The Fermi velocity and density of states near the Fermi level of crystals that contain aluminium

The table below lists the Fermi velocity and density of states near the Fermi level of 12 crystals that contain aluminium, calculated with PBE in GPAW. The geometries had been optimized with LDA prior to the calculations reported here. The mean atomic mass requires no calculation, since it is determined by the formula alone.

| crystal | mean Fermi velocity (×10⁵ m/s) | mean atomic mass (u) | DOS within 0.2 eV of the Fermi level (states/eV per atom) |
|---|---|---|---|
| BeAl (CsCl type) | 15.04 | 18.0 | 0.304 |
| BeAl (WC type) | 12.13 | 18.0 | 0.368 |
| Al2Ru (antifluorite) | 7.83 | 51.7 | 0.399 |
| TiAl3 (I4/mmm) | 4.74 | 32.2 | 0.418 |
| AlIr (R-3m) | 7.03 | 109.6 | 0.511 |
| AlOs2Mo (Heusler) | 3.69 | 125.8 | 0.579 |
| AlCoTeSe (P3m1) | 4.45 | 73.1 | 0.634 |
| VAlFeCo (F-43m) | 1.78 | 48.2 | 0.764 |
| AlNi2Mo (Heusler) | 3.33 | 60.1 | 0.805 |
| AlCo2Mo (Heusler) | 2.50 | 60.2 | 0.852 |
| AlFe2Mo (Heusler) | 1.94 | 58.7 | 0.858 |
| AlMo2 (fluorite) | 3.44 | 73.0 | 1.199 |

A crystal with a higher density of states near the Fermi level usually has a lower Fermi velocity, with some exceptions. AlMo2 and VAlFeCo run against this tendency. AlMo2 has the higher density of states near the Fermi level of the two (1.199 states/eV per atom and 0.764 states/eV per atom), while its Fermi velocity is higher (3.44 ×10⁵ m/s and 1.78 ×10⁵ m/s). The 5 crystals that contain molybdenum have a mean density of states near the Fermi level of 0.859 states/eV per atom, while the others average 0.485 states/eV per atom.